The density and mean nearest-neighbour distance shown for these 8 crystals of four elements come from SevenNet-l3i5 calculations run in SevenNet. Unlike the other columns, the mean atomic mass follows directly from the formula.

```
crystal,structure,mean atomic mass (u),density (g/cm³),mean nearest-neighbour distance (Å)
BaIn2Si2O8,P-3,42.39,4.0,1.782
HfTiSi2O8,Imm2,34.21,5.8,1.810
Pb2ClOF,Cmme,96.97,7.3,2.551
BaNi2AsP,I4mm,72.12,6.1,2.488
ZnCdSi2As4,I-4,66.71,4.7,2.439
HfTi3S4O4,Cmmm,42.86,4.7,2.155
La3AgSiS7,P6_3,64.76,4.6,2.444
TiWSi2Ge2,F222,72.19,8.0,2.582
```

The largest mean nearest-neighbour distance is found for TiWSi2Ge2 and the smallest for BaIn2Si2O8, with 2.582 Å and 1.782 Å. In most cases, a crystal with a higher mean atomic mass also has a larger mean nearest-neighbour distance. BaIn2Si2O8 has a higher mean atomic mass than HfTiSi2O8 (42.39 u against 34.21 u). Its mean nearest-neighbour distance, at 1.782 Å, is nevertheless smaller than the 1.810 Å of HfTiSi2O8.